## Computed values of outward shift of the neighbours and maximum shift of a host atom for sodium vacancies

The outward shift of the neighbours and maximum shift of a host atom of 9 sodium vacancies were calculated with PET-OMAD-S by means of UPET 0.3.1. The values are reported in the table below.

| crystal | crystal structure | defect | mean outward shift of neighbours (Å) | max. shift of a host atom (Å) |
|---|---|---|---|---|
| Na2H | CdI2 type | Na vacancy, cell of 26 atoms | 0.20 | 0.199 |
| NaS | P6_3/mmc | Na vacancy (site 2 of 2), cell of 31 atoms | 0.03 | 0.159 |
| Na2Ti2Sb2O | I4/mmm | Na vacancy, cell of 34 atoms | −0.02 | 0.077 |
| Na2Au2GePb | Cm | Na vacancy (site 2 of 2), cell of 23 atoms | −0.02 | 0.139 |
| NaAu2 | cubic Laves | Na vacancy, cell of 23 atoms | −0.03 | 0.159 |
| Na2Re2AsP | P4mm | Na vacancy (next to 1 As, 4 Na, 4 P and 4 Re), +3% biaxial strain in the (001) plane, cell of 23 atoms | −0.03 | 0.088 |
| NaZnSb | P4/nmm | Na vacancy, −1.5% biaxial strain in the (001) plane, cell of 23 atoms | −0.04 | 0.117 |
| NaPt3B | P6/mmm | Na vacancy (14-fold site), cell of 29 atoms | −0.05 | 0.408 |
| NaAlSi | P4/nmm | Na vacancy, cell of 23 atoms | −0.05 | 0.120 |

For these crystals, knowledge of the outward shift of the neighbours gives no clear indication of the maximum shift of a host atom. Of all entries, the maximum shift of a host atom of the Na vacancy in NaPt3B is the largest, with 0.408 Å. The maximum shift of a host atom of the Na vacancy in Na2Ti2Sb2O is the smallest, with 0.077 Å.